The table below covers 7 crystals of space group Pmm2 that contain nitrogen. Its columns give the mean nearest-neighbour distance and lattice parameter b. None of these values was measured. They come from PET-OMAD-S+D3(BJ) calculations in UPET.

| crystal | mean nearest-neighbour distance (Å) | b (Å) |
|---|---|---|
| TaNb2VN4 | 2.137 | 5.58 |
| AlIn3N4 | 2.013 | 6.82 |
| Al3InN4 | 1.914 | 6.40 |
| InB3P2N2 | 1.637 | 6.08 |
| GaB3P2N2 | 1.605 | 6.25 |
| AlB3P2N2 | 1.602 | 6.12 |
| GaB7P4N4 | 1.592 | 6.33 |

In this table, the mean nearest-neighbour distance and the lattice parameter b show no clear relation. Of all crystals here, AlIn3N4 has the largest lattice parameter b: 6.82 Å. TaNb2VN4 has the smallest lattice parameter b: 5.58 Å.